For each of 9 point defects in crystals that contain silicon, the workflow calculated the change in volume per atom and substitution energy with HSE06, using the unnamed plane-wave code. The results are collected in the following table.

| crystal | crystal structure | defect | change in volume (%) | substitution energy (eV) |
|---|---|---|---|---|
| Nb2Si3C5 | P3m1 | N-doped, cell of 40 atoms | −0.433 | −1.9 |
| Nb3Si | Pm-3n | As-doped, cell of 32 atoms | 0.183 | −0.3 |
| Hf3Si2 | P4/mbm | Ga-doped, cell of 30 atoms | 0.394 | 0.9 |
| TiTa2Si2 | P4/mbm | Ge-doped, cell of 30 atoms | 0.468 | 0.7 |
| NiSi2 | fluorite | Be-doped, cell of 24 atoms | 0.517 | 2.3 |
| Nb5Si3 | P6_3/mcm | Sb-doped, cell of 32 atoms | 1.672 | 1.3 |
| ZrSiO4 | I4_1/amd | Ga-doped, cell of 36 atoms | 1.993 | 7.0 |
| Y2Si2O7 | P2_1/m | S-doped, cell of 44 atoms | 2.167 | 3.8 |
| NiSi | P2_13 | Bi-doped, cell of 32 atoms | 7.211 | 3.0 |

Of the crystals in the table, Bi-doped NiSi has the largest change in volume per atom, at 7.211 %, and N-doped Nb2Si3C5 the smallest change in volume per atom, at −0.433 %. For most pairs of crystals in the table, the one whose change in volume per atom is larger also has the higher substitution energy. The comparison between Bi-doped NiSi and Ga-doped ZrSiO4 departs from this pattern, since Bi-doped NiSi has the larger change in volume per atom, 7.211 % against 1.993 %, while its substitution energy is lower, 3.0 eV against 7.0 eV.